## Crystals of the NiAs type: lattice parameter c and mean nearest-neighbour distance

MACE 0.3.16 was used with MACE-MPA-0 to calculate the lattice parameter c and mean nearest-neighbour distance of the 15 crystals of the NiAs type tabulated below.

```
crystal  c (Å)  mean nearest-neighbour distance (Å)
FeTe     5.012                               2.5995
ScTe     6.999                               2.9484
TiS      6.416                               2.4767
YTe      7.735                               3.1092
CdTe     7.146                               3.0742
TiAl     9.208                               2.8372
TiTe     7.261                               2.8017
CrSb     6.109                               2.7718
MoN      5.757                               2.1745
CoRh     8.424                               2.6078
CoTe     5.310                               2.6248
NiB      3.543                               1.9374
WSb      5.334                               2.7471
TiSe     6.735                               2.6048
MgTe     6.862                               2.9854
```

Crystals with a larger mean nearest-neighbour distance generally also have a larger lattice parameter c, although the pattern is not without exceptions. MgTe and CoRh go against this tendency. The mean nearest-neighbour distance of MgTe is larger (2.9854 Å compared with 2.6078 Å), but its lattice parameter c, at 6.862 Å, is smaller than the 8.424 Å of CoRh. CoTe is a further exception: its mean nearest-neighbour distance of 2.6248 Å is larger than the 2.4767 Å of TiS, yet its lattice parameter c of 5.310 Å is smaller than that of TiS (6.416 Å). For TiS 6.416 Å, TiSe 6.735 Å, TiTe 7.261 Å, the lattice parameter c increases without interruption as the changing element moves down its group. At 9.208 Å, the lattice parameter c of TiAl is the largest in the table, whereas that of NiB, at 3.543 Å, is the smallest. Although their mean nearest-neighbour distance is almost identical, 2.5995 Å for FeTe and 2.6078 Å for CoRh, the two differ markedly in lattice parameter c: 5.012 Å against 8.424 Å.